**Formation energies of crystals of space group P6_3/mcm**

The table lists the formation energies of 13 crystals of space group P6_3/mcm, calculated with LDA in GPAW 26.7.0. Unlike the calculated properties, the mean atomic mass requires nothing beyond the formula.

| crystal | mean atomic mass (u) | formation energy (eV/atom) |
|---|---|---|
| Hf3Ta2Ga3 | 138.3 | -0.46 |
| Hf5Si3 | 122.1 | -0.80 |
| Hf3Ga3Mo2 | 117.1 | -0.45 |
| Hf3Nb2Ga3 | 116.3 | -0.49 |
| Zr5Sb3As | 99.6 | -0.96 |
| Zr5SiSb3 | 94.4 | -0.93 |
| Ta3PbS6 | 94.2 | -1.23 |
| Ta3SnS6 | 85.4 | -1.22 |
| Nb5Si3 | 68.6 | -0.63 |
| Zr5Si3 | 67.5 | -0.89 |
| Ti5Si3 | 40.4 | -0.83 |
| In2Si3O9 | 32.7 | -2.56 |
| Y2Si3O9 | 29.0 | -3.40 |

In most of the table, where the mean atomic mass is higher, the formation energy is higher as well. Compare Zr5Sb3As (mean atomic mass 99.6 u, formation energy -0.96 eV/atom) with Nb5Si3 (mean atomic mass 68.6 u, formation energy -0.63 eV/atom). The mean atomic mass is higher for Zr5Sb3As, but the formation energy is lower, contrary to the tendency. In the same way, the formation energy of Ta3PbS6 (-1.23 eV/atom) is lower than that of Ti5Si3 (-0.83 eV/atom), even though Ta3PbS6 has the higher mean atomic mass of the two (94.2 u and 40.4 u respectively). Hf3Ga3Mo2 has the highest formation energy in the table (-0.45 eV/atom). The lowest formation energy is found for Y2Si3O9 (-3.40 eV/atom).